The formation energy, Young's modulus, density and volume per atom of crystals of three elements

Using PET-OMat-S in UPET, we calculated the formation energy, Young's modulus, density and volume per atom of 10 crystals of three elements, and the results are collected in the table below.

```
crystal    structure  formation energy (eV/atom)  Young's modulus (GPa)  density (g/cm³)  volume per atom (Å³)
MgHg2Te3        Imm2                     −0.3893                   34.7              6.2                36.048
Al2NiCu       P4/mmm                     −0.4434                  147.4              5.8                12.577
MnPdS2          Pmm2                     −0.3908                   34.2              4.9                19.299
Zr3Ta3Sb2       Pmm2                     −0.1982                  100.7             10.8                20.410
ScTiN2          P4mm                     −1.8550                  388.0              4.8                10.508
CdZnS2          P3m1                     −0.7017                   61.8              4.3                23.107
Ta3Nb3Sb2       Pmm2                     −0.1721                  184.6             11.8                18.794
In4SbAs3        Pmm2                     −0.1943                   58.6              5.3                31.308
Fe2Ni2Mo        C2/m                      0.0727                  179.7              9.0                12.043
TaAl2Co         Fmmm                     −0.0924                   92.3              8.2                14.822
```

The Young's modulus and the volume per atom pull in opposite directions for most of these crystals, a higher Young's modulus generally coming with a smaller volume per atom. The trend is not without exceptions. The Young's modulus of CdZnS2 is higher than that of MnPdS2, 61.8 GPa compared with 34.2 GPa, but the volume per atom of CdZnS2 is larger: 23.107 Å³ against 19.299 Å³. Of all the crystals here, ScTiN2 has the highest Young's modulus, at 388.0 GPa, and MnPdS2 the lowest Young's modulus, at 34.2 GPa. MgHg2Te3 (34.7 GPa) and MnPdS2 (34.2 GPa) are a near match in Young's modulus. In volume per atom, however, they stand well apart, at 36.048 Å³ and 19.299 Å³.